Here we look at 14 crystals of space group C2. For each one, the formation energy and minimum direct gap were computed with PBEsol, using the unnamed plane-wave code, and the results are collected in the table.

| crystal | formation energy (eV/atom) | minimum direct gap (eV) |
|---|---|---|
| HfSiO4 | -2.99 | 4.6 |
| Ti3GeO8 | -2.67 | 3.6 |
| Ti2SnO6 | -2.45 | 3.7 |
| Lu4S5O | -2.23 | 2.4 |
| Si2CO6 | -2.21 | 6.3 |
| K4TiCO6 | -2.02 | 3.7 |
| LiTaP3HO10 | -2.01 | 0.3 |
| Zn2Cd3Sn3O8 | -1.14 | 1.0 |
| Cd3Cu2Sn3O8 | -0.99 | 0.7 |
| Zn5Se2S3 | -0.76 | 1.7 |
| NaLiIn4Ag2S8 | -0.67 | 1.1 |
| Mg3Si2GeP6 | -0.30 | 0.5 |
| Cu2B2Te3S | 0.04 | 0.8 |
| Si5Ge6Pb | 0.09 | 0.5 |

Of all the crystals listed, Si2CO6 has the largest minimum direct gap and LiTaP3HO10 the smallest minimum direct gap, with 6.3 eV and 0.3 eV. As a rough rule, crystals with a higher formation energy tend to have a smaller minimum direct gap. NaLiIn4Ag2S8 and LiTaP3HO10 run against this tendency. NaLiIn4Ag2S8 has the higher formation energy of the two (-0.67 eV/atom and -2.01 eV/atom), while its minimum direct gap is larger (1.1 eV and 0.3 eV). Group the crystals by whether they contain oxygen. The 9 that do have a mean minimum direct gap of 2.9 eV, the others one of 0.9 eV. Even with nearly equal formation energy, at -2.02 eV/atom for K4TiCO6 and -2.01 eV/atom for LiTaP3HO10, the two crystals differ clearly in minimum direct gap, which is 3.7 eV and 0.3 eV.